The 17 crystals that contain tin in the table below were treated with r2SCANh in VASP 6.6.1, and their calculated minimum direct gaps are listed. The geometries were taken from earlier relaxations performed with PBEsol. Unlike the other columns, the mean atomic mass is obtained from the formula rather than from the calculations.

```
crystal                    mean atomic mass (u)  minimum direct gap (eV)
SnPbO3 (cubic perovskite)                  74.8                     4.12
Ti3SnO8 (P-4)                              32.5                     5.05
Ti3SnS8 (P-4)                              43.2                     2.35
SnO2 (P3_121)                              50.2                     3.12
ZrSnO3 (cubic perovskite)                  51.6                     2.70
TiSnO3 (R-3)                               42.9                     2.31
HfSnO4 (P-42_1m)                           60.2                     4.22
CaCdCu4Sn2S8 (P-42m)                       56.3                     1.20
Sr2SnO4 (I4/mmm)                           51.1                     4.79
SnO2 (P6_3/mmc)                            50.2                     3.32
SnO2 (Pbcn)                                50.2                     2.88
ZrSnPb2Se6 (Cm)                           109.8                     1.59
SnPbO3 (I4/m)                              74.8                     2.83
Ba2TiSnO6 (Fm-3m)                          53.7                     4.34
ZrNiSn (half-Heusler)                      89.5                     1.48
SnO2 (P3_221)                              50.2                     3.12
GeSnO4 (Pmn2_1)                            42.6                     2.58
```

Of the crystals considered, Ti3SnO8 has the largest minimum direct gap, at 5.05 eV, whereas CaCdCu4Sn2S8, at 1.20 eV, has the smallest. For the crystals in the table, the minimum direct gap and the mean atomic mass appear to be unrelated. Averaged over the 13 crystals that contain oxygen, the minimum direct gap is 3.49 eV. For the other crystals the mean is 1.66 eV.